**Results for films that contain germanium: work function, surface energy and density of states near the Fermi level**

We calculated the work function, surface energy and density of states near the Fermi level of 17 films that contain germanium with PBEsol, using SIESTA. The results are collected in the table.

```
crystal,crystal structure,film,work function (eV),surface energy (J/m²),DOS within 0.2 eV of the Fermi level (states/eV per atom)
Cu2GeSe3(010),Imm2,11.7 Å,4.89,0.40,0.136
Si3Ge2C(11-20),P3m1,7.3 Å,4.63,0.75,0.232
SnGeSiC(11-20),P3m1,5.6 Å,4.90,1.11,0.358
Ni2SiGe(100),P2_1,13.7 Å,4.55,0.88,0.407
NiPdGe2(010),P2_1/m,5.3 Å,4.36,1.56,0.427
GeSb2Te4(10-11),R-3m,3.7 Å,4.89,0.47,0.500
Ti2SiGe(100),C2/m,4.3 Å,3.46,1.21,0.509
NiPtGe2(010),P2_1/m,5.4 Å,4.55,1.67,0.543
NiGe(100),Pnma,8.0 Å,4.55,2.12,0.548
TiSiGe(110),F222,8.4 Å,3.85,2.20,0.561
ZrTiSiGe(001),P2_1/m,13.6 Å,2.35,2.78,0.671
CoGe(100),C2/m,11.4 Å,4.28,2.13,0.717
Ti2SiGe3(001),P2/c,8.7 Å,3.83,1.82,0.739
CaGe2(10-10),P6_3mc,3.5 Å,4.03,0.93,0.823
Ni3Ge2(11-20),P-6m2,3.9 Å,4.65,1.61,0.900
Co2NiSiGe(11-20),P3m1,7.6 Å,4.72,2.15,1.023
Co3Ge2(11-20),P-6m2,5.8 Å,4.74,1.84,1.146
```

On the whole, the density of states near the Fermi level tended to be higher where the surface energy was higher. Comparing NiPtGe2(010) with CaGe2(10-10) gave an exception. NiPtGe2(010) had a higher surface energy, 1.67 J/m² against 0.93 J/m², and still a density of states near the Fermi level that was lower, 0.543 states/eV per atom against 0.823 states/eV per atom. ZrTiSiGe(001) came out with the highest surface energy, 2.78 J/m², while Cu2GeSe3(010) had the lowest surface energy, 0.40 J/m².